The defect formation energy, maximum gap near the Fermi level, outward shift of the neighbours and maximum atomic spin moment of 11 point defects in crystals that contain oxygen were calculated with PBEsol. The program was the unnamed code. The results are in the table.

| crystal | crystal structure | defect | defect formation energy (eV) | max. gap near the Fermi level (eV) | mean outward shift of neighbours (Å) | max. spin moment of an atom (μB) |
|---|---|---|---|---|---|---|
| Rb3As5O9 | P31m | Rb vacancy, cell of 33 atoms | 4.14 | 3.116 | 0.09 | 0.083 |
| Ba3MgTaNbO9 | P3m1 | Ba vacancy (site 1 of 3), cell of 29 atoms | 9.33 | 2.918 | 0.03 | 0.248 |
| AlGa3O6 | R3 | Al vacancy, cell of 39 atoms | 12.34 | 3.117 | 0.18 | 0.335 |
| AlPO4 | I-4 | Al-on-P antisite, −1% biaxial strain in the (001) plane, cell of 30 atoms | 4.87 | 5.227 | 0.18 | 0.369 |
| Sc2O3 | Ia-3 | Sc vacancy (site 1 of 2), cell of 39 atoms | 14.01 | 3.876 | 0.17 | 0.425 |
| Sr2GaSbO6 | I4/m | Sb vacancy, cell of 39 atoms | 12.03 | 2.325 | 0.10 | 0.480 |
| VSeO4 | P2_1/c | Se vacancy, cell of 47 atoms | −0.70 | 1.344 | 0.14 | 0.574 |
| Ba2ZrTiO6 | Pmm2 | Ti vacancy, cell of 39 atoms | 14.89 | 2.736 | 0.20 | 0.643 |
| K2WO4 | C2/m | W vacancy, cell of 27 atoms | 16.31 | 1.946 | −0.62 | 1.373 |
| CaFeP2O7 | P-1 | Ca-on-Fe antisite, cell of 44 atoms | −5.10 | 0.698 | 0.16 | 3.351 |
| Gd2O3 | P-3m1 | O vacancy (6-fold site), cell of 29 atoms | 6.07 | 2.037 | 0.06 | 6.750 |

Crystals with a larger maximum atomic spin moment mostly have a smaller maximum gap near the Fermi level. The trend fails for the Al-on-P antisite in AlPO4 and the Rb vacancy in Rb3As5O9. Their maximum atomic spin moment values are 0.369 μB and 0.083 μB. Their maximum gap near the Fermi level values are 5.227 eV and 3.116 eV. The maximum gap near the Fermi level of the Al-on-P antisite in AlPO4 is larger, although its maximum atomic spin moment is larger. The O vacancy in Gd2O3 has the largest maximum atomic spin moment in the table, 6.750 μB. The smallest maximum atomic spin moment belongs to the Rb vacancy in Rb3As5O9, with 0.083 μB.